### Table of band gaps for crystals that contain magnesium

Below are the band gaps of 10 crystals that contain magnesium. These were computed, not measured. We used MS2 as run in VASP 6.6.1. We did not relax the structures here. That had been done earlier with PBEsol. No calculation was needed for the mean atomic mass. The formula fixed it.

| crystal | band gap (eV) | mean atomic mass (u) |
|---|---|---|
| MgIn2GeO6 (P4/mmm) | 0.0 | 42.26 |
| MgTc4O8 (R-3m) | 0.0 | 41.56 |
| Na4MgAu (I422) | 0.0 | 52.21 |
| Na4MgCd (I422) | 0.0 | 38.11 |
| MgAg2SiO4 (I-4) | 0.7 | 41.52 |
| MgCu2SiSe4 (Pmn2_1) | 1.3 | 61.92 |
| MgSb2O6 (C2/m) | 1.8 | 40.42 |
| MgZnGa4O8 (F-43m) | 3.0 | 35.47 |
| MgS (rock salt) | 3.4 | 28.18 |
| Mg2HfTiO6 (R3) | 4.2 | 37.10 |

We saw a tendency in the table. Where the mean atomic mass was higher, the band gap was mostly smaller. MgCu2SiSe4 went against this. Its mean atomic mass was higher than that of Na4MgCd (61.92 u against 38.11 u). Yet its band gap was larger: 1.3 eV against 0.0 eV.